## Overview of effective electron mass and band gap in single layers

Here you will find 8 single layers together with their effective electron mass and band gap. Every value comes from an r2SCAN calculation run in VASP 6.6.1. Before these calculations, the crystal structures had been relaxed with PBE.

| crystal | electron mass (mₑ) | band gap (eV) |
|---|---|---|
| MnSb2Te2Se2 | 0.1 | 0.77 |
| ZrTiSnS6 | 0.5 | 0.82 |
| BiSbSe3 | 0.1 | 0.91 |
| InSbSe3 | 0.2 | 0.97 |
| Sb8Te7S5 | 0.2 | 0.97 |
| ZrHfTiS6 | 0.6 | 1.06 |
| ZrTiPtS6 | 1.3 | 1.17 |
| SrGeO2 | 1.4 | 2.80 |

The 4 crystals that contain antimony have a mean effective electron mass of 0.2 mₑ. The others average 0.9 mₑ. Looking at effective electron mass and band gap side by side, most crystals with a larger effective electron mass also show a larger band gap. An example that goes the other way: the effective electron mass of ZrTiSnS6 (0.5 mₑ) is larger than that of InSbSe3 (0.2 mₑ), and still ZrTiSnS6 has a smaller band gap, 0.82 eV compared with 0.97 eV.